Calculations with SevenNet-0 in SevenNet gave the density, formation energy and volume per atom shown below for 7 crystals that contain zinc. The mean atomic mass is given for reference. It comes from the formula, not from the calculations.

| crystal | structure | mean atomic mass (u) | density (g/cm³) | formation energy (eV/atom) | volume per atom (Å³) |
|---|---|---|---|---|---|
| ZnHg2Te3 | P3m1 | 142 | 6.858 | -0.277 | 34.278 |
| ZnSn2Te3 | P-3m1 | 114 | 6.403 | -0.283 | 29.634 |
| ZnIn4CdO8 | F-43m | 55 | 6.529 | -1.510 | 13.899 |
| HfZn2SnO6 | R3 | 52 | 7.374 | -2.115 | 11.799 |
| ZnS | P6_3mc | 49 | 3.995 | -0.812 | 20.249 |
| MgZn6CdO8 | Cm | 41 | 5.283 | -1.554 | 12.908 |
| ZnCuO2 | Ima2 | 40 | 5.533 | -0.926 | 12.074 |

Of all entries, ZnHg2Te3 has the largest volume per atom (34.278 Å³). The smallest belongs to HfZn2SnO6 (11.799 Å³). The formation energy and the volume per atom tend to rise together. Where the formation energy is higher, the volume per atom is mostly larger. One exception is ZnCuO2 against ZnIn4CdO8: ZnCuO2 has the higher formation energy (-0.926 eV/atom against -1.510 eV/atom), yet its volume per atom is smaller (12.074 Å³ against 13.899 Å³).